For 12 crystals that contain germanium, I calculated the elastic constant C12, elastic constant C33 and Young's modulus with PBE in GPAW, and the results are in the table below.

| crystal | structure | C12 (GPa) | C33 (GPa) | Young's modulus (GPa) |
|---|---|---|---|---|
| GeS | R3m | 28 | 35.2 | 67.29 |
| GeSe | R3m | 24 | 36.0 | 61.49 |
| Ge4Te3S | R3m | 20 | 37.6 | 53.37 |
| SiGeS4 | I-4 | -1 | 41.1 | 38.23 |
| Si2Ge3Pb | I-4m2 | 28 | 90.2 | 86.01 |
| Ge3TeS2 | P-3m1 | 26 | 97.7 | 106.60 |
| Li9Ge4 | P6_3/mmc | 31 | 110.7 | 60.69 |
| Si6GeSn | P-42m | 49 | 127.4 | 126.96 |
| Si3Ge7 | R3m | 35 | 151.5 | 123.56 |
| Ge2SeS | P4/mmm | 55 | 165.2 | 110.95 |
| TaGe | I4_1md | 174 | 201.8 | 115.91 |
| Ti3Pt3SiGe2 | P3m1 | 115 | 266.3 | 164.10 |

Of all the crystals here, Ti3Pt3SiGe2 has the highest Young's modulus (164.10 GPa) and SiGeS4 the lowest (38.23 GPa). Where the elastic constant C12 is higher, the Young's modulus tends to be higher too. Against this, Li9Ge4 has a higher elastic constant C12 than Ge3TeS2 (31 GPa against 26 GPa), while its Young's modulus is lower: 60.69 GPa against 106.60 GPa.